For 18 crystals of two elements, the maximum lasting d-shell moment, maximum instantaneous d-shell moment and Sommerfeld coefficient given here were calculated with PBEsol+DMFT, using w2dynamics. All structures used here were previously relaxed with r2SCAN. DMFT describes the paramagnet at 600 K. While the other quantities are calculated, the mean atomic mass is fixed by the chemical formula.

```
crystal  structure  max. lasting moment of a d shell (μB)  max. instantaneous moment of a d shell (μB)  mean atomic mass (u)  Sommerfeld coefficient γ (mJ/(K²·mol of atoms))
TaPd        P4/mmm                                    0.0                                        0.825                   144                                             1.77
AgPd        P4/mmm                                    0.0                                        0.574                   107                                             0.80
Ni2W          Cmcm                                    0.0                                        1.046                   100                                             1.08
NiGe2     fluorite                                    0.0                                        0.985                    68                                             0.93
AlNi          R-3m                                    0.0                                        0.960                    43                                             1.01
AlNi          C2/m                                    0.1                                        0.946                    43                                             1.02
NbB2      I4_1/amd                                    0.1                                        1.676                    38                                             0.83
NbO2        rutile                                    0.2                                        1.439                    42                                             1.39
CrB       I4_1/amd                                    0.2                                        1.868                    31                                             1.49
Ti4O         Pm-3m                                    0.2                                        1.692                    41                                             2.25
CrB           Cmcm                                    0.2                                        1.873                    31                                             2.06
VS          I4_1md                                    0.3                                        1.908                    42                                             2.98
Co2B          Fddd                                    0.5                                        1.498                    43                                             8.56
CrIr        P4/mmm                                    0.6                                        2.126                   122                                             3.09
TiAu     CsCl type                                    0.6                                        1.750                   122                                             7.00
MnFe        P4/mmm                                    0.7                                        2.137                    55                                             5.80
Mn2Al       I4/mcm                                    0.7                                        2.148                    46                                             4.91
CrNi4         I4/m                                    0.9                                        2.310                    57                                             5.32
```

- At the upper end of the Sommerfeld coefficient values stands Co2B, with 8.56 mJ/(K²·mol of atoms). At the lower end stands AgPd, with 0.80 mJ/(K²·mol of atoms).
- Taken as a whole, the data suggest that a larger maximum lasting d-shell moment is usually accompanied by a larger Sommerfeld coefficient.
- The tendency does not hold for AlNi (C2/m) and TaPd. With a maximum lasting d-shell moment of 0.1 μB, AlNi (C2/m) exceeds TaPd (0.0 μB) in this respect, but its Sommerfeld coefficient of 1.02 mJ/(K²·mol of atoms) is smaller than that of TaPd, which is 1.77 mJ/(K²·mol of atoms).